A computational survey of density, minimum optical phonon frequency, volume per atom and band gap in crystals of space group P4/mmm that contain oxygen

I calculated the density, minimum optical phonon frequency, volume per atom and band gap of 13 crystals of space group P4/mmm that contain oxygen with r2SCAN in the unnamed plane-wave code and list the results in the table below.

```
crystal      density (g/cm³)  min. optical phonon at Γ (cm⁻¹)  volume per atom (Å³)  band gap (eV)
ZrHfCO                10.068                            161.3                  12.3          0.000
HfSnO4                 9.217                           -347.6                  10.8          1.443
Ba3Hf2SnO9             7.920                             73.9                  14.4          3.403
Ba4Zr3SnO12            6.410                             62.7                  14.7          3.456
K2TaSbO6               6.302                             65.6                  12.6          1.429
ZrGeO4                 6.247                           -540.3                  10.1          0.000
SrCaSn2O6              5.815                           -115.2                  13.2          2.399
Sr2TiNbO6              5.438                            -68.9                  12.6          0.000
LaYSc2O6               5.302                           -206.0                  13.0          3.064
CaZr2SnO6              5.158                           -186.8                  14.1          3.070
CsCa2Nb3O10            4.625                           -129.1                  14.6          2.076
NaCa2Nb3O10            3.988                           -136.8                  14.1          2.105
Mg2ZrTiO6              3.794                           -296.9                  12.4          1.331
```

- The 5 crystals that contain tin have a mean band gap of 2.754 eV, against 1.251 eV for the rest.
- In general, the band gap is larger where the volume per atom is larger, although the trend is not strict.
- An exception is found for Sr2TiNbO6 and HfSnO4: the volume per atom of Sr2TiNbO6 is larger (12.6 Å³ against 10.8 Å³), yet its band gap is smaller (0.000 eV against 1.443 eV).
- The tendency fails as well for CsCa2Nb3O10 against LaYSc2O6: the volume per atom is larger for CsCa2Nb3O10 (14.6 Å³ vs. 13.0 Å³), but the band gap of CsCa2Nb3O10 is smaller (2.076 eV vs. 3.064 eV).

In the phonon frequencies I list in this table, a negative value stands for an imaginary frequency, which indicates that the structure is not stable in this form.